Defect formation energy, outward shift of the neighbours and maximum shift of a host atom of platinum vacancies: calculated values

For 15 platinum vacancies, the defect formation energy, outward shift of the neighbours and maximum shift of a host atom were calculated with MACE-MPA-0 using MACE, and the values are given below.

| crystal | crystal structure | defect | defect formation energy (eV) | mean outward shift of neighbours (Å) | max. shift of a host atom (Å) |
|---|---|---|---|---|---|
| FePt | P4/mmm | Pt vacancy, cell of 31 atoms | 2.188 | −0.04 | 0.05 |
| Pt | fcc | Pt vacancy, cell of 26 atoms | 0.849 | −0.06 | 0.06 |
| Fe2NiPt | Cmmm | Pt vacancy, cell of 31 atoms | 2.360 | −0.06 | 0.07 |
| CoPt | P4/mmm | Pt vacancy, cell of 31 atoms | 1.800 | −0.06 | 0.07 |
| PtRu2 | R32 | Pt vacancy, cell of 23 atoms | 2.140 | −0.05 | 0.08 |
| LiIn2Pt | Heusler | Pt vacancy, cell of 31 atoms | 2.072 | −0.09 | 0.09 |
| LaPtBi | half-Heusler | Pt vacancy, cell of 23 atoms | 1.218 | −0.05 | 0.11 |
| PtS2 | – | Pt vacancy, sheet, cell of 35 atoms | 4.046 | 0.14 | 0.14 |
| Fe6CoPt | R-3m | Pt vacancy, cell of 31 atoms | 2.528 | −0.05 | 0.15 |
| SrPtGe3 | I4mm | Pt vacancy, cell of 24 atoms | 2.297 | −0.13 | 0.16 |
| HfPtSi2 | Pmn2_1 | Pt vacancy, cell of 31 atoms | 1.663 | −0.05 | 0.17 |
| Pt6RhIr | P-6m2 | Pt vacancy (site 1 of 2), cell of 23 atoms | 0.863 | −0.06 | 0.18 |
| CoNiPtSi3 | R3m | Pt vacancy, cell of 23 atoms | 1.786 | −0.05 | 0.28 |
| GaInPt | half-Heusler | Pt vacancy, cell of 23 atoms | 1.831 | −0.09 | 0.29 |
| Pt2Si3 | P6_3/mmc | Pt vacancy, cell of 39 atoms | 2.741 | −0.11 | 0.55 |

For the Pt vacancy in PtS2 a defect formation energy of 4.046 eV was obtained, the highest in the set, and for the Pt vacancy in Pt one of 0.849 eV, the lowest. No clear relation between the maximum shift of a host atom and the defect formation energy is seen in this table. The defect energies are calculated for neutral defects, with atoms exchanged with the pure elements.